## Volume per atom and density for a set of crystals of space group Pmma

This table gives volume per atom and density for 16 crystals of space group Pmma. None of these values are measured. They come from PET-OMAD-S calculations carried out in UPET. The mean atomic mass in the table is not a result of the calculations. It follows directly from the formula.

| crystal | volume per atom (Å³) | mean atomic mass (u) | density (g/cm³) |
|---|---|---|---|
| LuScAl2O6 | 9.75 | 37.0 | 6.3 |
| Re3W | 14.98 | 185.6 | 20.6 |
| ZrHfSi4 | 16.10 | 63.7 | 6.6 |
| Li4In2SbAs | 18.50 | 56.8 | 5.1 |
| HfTiW2O8 | 11.31 | 60.2 | 8.8 |
| SrCa | 46.03 | 63.8 | 2.3 |
| ZrTaV4 | 15.25 | 79.3 | 8.6 |
| PtW | 15.05 | 189.5 | 20.9 |
| Si3C | 15.43 | 24.1 | 2.6 |
| TiNbRu2 | 14.80 | 85.7 | 9.6 |
| NbWCN | 10.36 | 75.7 | 12.1 |
| Si2GeSn | 23.83 | 61.9 | 4.3 |
| TiSiO4 | 20.40 | 23.3 | 1.9 |
| MgZn | 17.20 | 44.8 | 4.3 |
| TiPt | 15.07 | 121.5 | 13.4 |
| HfSnO4 | 20.22 | 60.2 | 4.9 |

The density and the mean atomic mass tend to go together in this table: a higher density usually comes with a higher mean atomic mass. The trend does not hold for LuScAl2O6 and SrCa. The density is 6.3 g/cm³ for LuScAl2O6 and 2.3 g/cm³ for SrCa, while the mean atomic mass is 37.0 u and 63.8 u respectively, so the mean atomic mass of LuScAl2O6 is lower.

SrCa has the heavier atoms, yet it is the less dense of the two. This is because its volume per atom is larger, 46.03 Å³ compared with 9.75 Å³ for LuScAl2O6, which more than offsets the higher mass. Of all the crystals listed, PtW has the highest density, at 20.9 g/cm³. The lowest value belongs to TiSiO4, at 1.9 g/cm³. Of the crystals in the table, 4 contain tungsten. Their mean density is 15.6 g/cm³, while the others average 5.8 g/cm³.